For 9 crystals that contain scandium, the mean nearest-neighbour distance, minimum direct gap and density were calculated with SIESTA at the vdW-DF2 level. The results are given in the table. Unlike the other quantities, the mean atomic mass follows from the composition alone and was not obtained from the calculations.

```
crystal    structure  mean nearest-neighbour distance (Å)  minimum direct gap (eV)  mean atomic mass (u)  density (g/cm³)
ScB3O6            C2                                 1.46                    4.216                    17            2.396
LiScF4          R-3m                                 2.14                    5.604                    21            3.017
ScAlO3           R3m                                 1.96                    4.170                    24            3.587
ScAlN2          P3m1                                 1.99                    3.077                    25            3.147
ScF3       ReO3 type                                 2.05                    6.452                    25            2.453
Sc3Al2N5      I4/mmm                                 2.16                    0.526                    26            3.888
Sc2AlN3         Immm                                 2.18                    1.791                    26            3.937
ScGaO3      P6_3/mmc                                 2.03                    2.270                    33            4.504
La2LuScO6       P3m1                                 2.28                    3.493                    59            6.394
```

Crystals with a higher density tend to have a smaller minimum direct gap. La2LuScO6 goes against this: its density is higher than that of Sc3Al2N5 (6.394 g/cm³ against 3.888 g/cm³), yet its minimum direct gap is larger (3.493 eV against 0.526 eV). The extremes of the minimum direct gap are given by ScF3 with 6.452 eV at the upper end and by Sc3Al2N5 with 0.526 eV at the lower end. When the crystals are divided according to whether they contain nitrogen, mean minimum direct gaps of 1.798 eV (for the 3 that do) and 4.367 eV (for the others) are found.